For 8 single layers that contain chlorine, the table gives the ionisation energy, band gap, mean nearest-neighbour distance and electron affinity. The values come from calculations with PBE+D3(BJ), carried out in CP2K.

```
crystal	ionisation energy (eV)	band gap (eV)	mean nearest-neighbour distance (Å)	electron affinity (eV)
CdGeCl6	7.78	2.438	2.3815	5.34
LiGaCl4	7.85	3.280	2.3889	4.57
CaHgCl4	7.91	2.610	2.7286	5.30
LiInCl4	8.10	3.433	2.5187	4.67
CaZnCl4	8.11	4.203	2.5368	3.91
MgCdCl4	8.16	4.169	2.5713	3.99
CaCdCl4	8.26	4.137	2.6832	4.12
CaMgCl4	8.49	5.444	2.5885	3.05
```

Of all crystals in the table, CdGeCl6 has the largest electron affinity, at 5.34 eV. The smallest electron affinity belongs to CaMgCl4, at 3.05 eV. As a rule, a larger band gap goes with a smaller electron affinity, though the rule need not hold for every pair. One exception is LiInCl4. Its band gap of 3.433 eV exceeds the 3.280 eV of LiGaCl4, but its electron affinity (4.67 eV) is larger than that of LiGaCl4 (4.57 eV).